**Films that contain manganese: work function and maximum atomic spin moment**

Given: the work function and maximum atomic spin moment of 8 films that contain manganese, as calculated with r2SCAN in the unnamed plane-wave code. All crystal structures had first been relaxed with PBE.

```
crystal	crystal structure	film	work function (eV)	max. spin moment of an atom (μB)
Mn2AlGa(110)	Pmmm	8.7 Å	4.67	3.56
MnAlNiSi(110)	F-43m	4.0 Å	4.58	3.47
MnCuAs(010)	Pnma	7.4 Å	4.36	3.87
Mn2SiGe(100)	P2_1	4.6 Å	4.33	3.22
Mn2CoSi(110)	F-43m	4.0 Å	4.24	3.91
Mn2AlAs(100)	P2_1	4.7 Å	4.22	3.49
Mn4Al2BiSb(100)	–	10 Å, Bi at the surface	4.05	3.73
Hf5Mn2Al3(11-20)	–	8 Å, Mn at the surface	3.27	3.56
```

The work function gives no clear guide to the maximum atomic spin moment here.